## Mean nearest-neighbour distance, formation energy, band gap and effective electron mass for a set of crystals that contain aluminium

This table summarizes mean nearest-neighbour distance, formation energy, band gap and effective electron mass of 6 crystals that contain aluminium, as computed at the r2SCAN+D4 level with the unnamed plane-wave code.

| crystal | structure | mean nearest-neighbour distance (Å) | formation energy (eV/atom) | band gap (eV) | electron mass (mₑ) |
|---|---|---|---|---|---|
| AlGaIn2O6 | Cm | 1.94 | -2.20 | 2.5 | 0.25 |
| Zn2AlAgS3O | Cm | 2.09 | -1.17 | 1.6 | 0.23 |
| AlGa4InN6 | R3 | 1.93 | -0.76 | 2.2 | 0.19 |
| Al2Ga3As4P | R3m | 2.42 | -0.52 | 1.4 | 0.13 |
| AlGa4InP6 | R3 | 2.37 | -0.51 | 1.7 | 0.17 |
| AlGa4InAs6 | R3 | 2.46 | -0.44 | 0.9 | 0.07 |

The data show a tendency for formation energy to be lower where effective electron mass is larger. This does not hold for AlGa4InP6 and Al2Ga3As4P: AlGa4InP6 has the larger effective electron mass (0.17 mₑ against 0.13 mₑ), but its formation energy is higher (-0.51 eV/atom against -0.52 eV/atom). Down the group in the series AlGa4InN6 0.19 mₑ, AlGa4InP6 0.17 mₑ, AlGa4InAs6 0.07 mₑ, effective electron mass falls at each step.